Calculations with r2SCAN in the unnamed plane-wave code yield the mean nearest-neighbour distance, density and density of states near the Fermi level of 13 crystals of space group Pm-3n, which the table collects.

| crystal | mean nearest-neighbour distance (Å) | density (g/cm³) | DOS within 0.2 eV of the Fermi level (states/eV per atom) |
|---|---|---|---|
| V3Ga | 2.447 | 6.882 | 1.71 |
| V3Ni | 2.386 | 7.053 | 1.39 |
| V3Pd | 2.461 | 7.879 | 1.50 |
| Cr3Ga | 2.344 | 7.939 | 0.66 |
| Nb3Ge | 2.650 | 8.556 | 1.34 |
| Ti3Ir | 2.571 | 8.947 | 1.25 |
| AgMo3 | 2.582 | 10.410 | 0.75 |
| V3Pt | 2.462 | 10.556 | 1.31 |
| Nb3Au | 2.686 | 11.123 | 1.42 |
| MgTa3 | 2.708 | 12.937 | 1.19 |
| PtMo3 | 2.566 | 12.948 | 1.02 |
| Ta3Pd | 2.659 | 15.649 | 1.01 |
| Ta3Au | 2.682 | 17.372 | 1.38 |

Of the crystals in the table, MgTa3 has the largest mean nearest-neighbour distance, 2.708 Å, and Cr3Ga the smallest mean nearest-neighbour distance, 2.344 Å. On the whole, a larger mean nearest-neighbour distance goes with a higher density. Nb3Ge and V3Pt go against this tendency: Nb3Ge has the larger mean nearest-neighbour distance of the two (2.650 Å against 2.462 Å), yet its density, 8.556 g/cm³, is lower than that of V3Pt, 10.556 g/cm³. The comparison of V3Ga with Cr3Ga gives one more exception. The mean nearest-neighbour distance is larger for V3Ga (2.447 Å) than for Cr3Ga (2.344 Å), whereas V3Ga's density of 6.882 g/cm³ is lower than the 7.939 g/cm³ found for Cr3Ga. For Nb3Au and Ta3Au, the mean nearest-neighbour distance is almost the same (2.686 Å and 2.682 Å), while the density is 11.123 g/cm³ for the first and 17.372 g/cm³ for the second.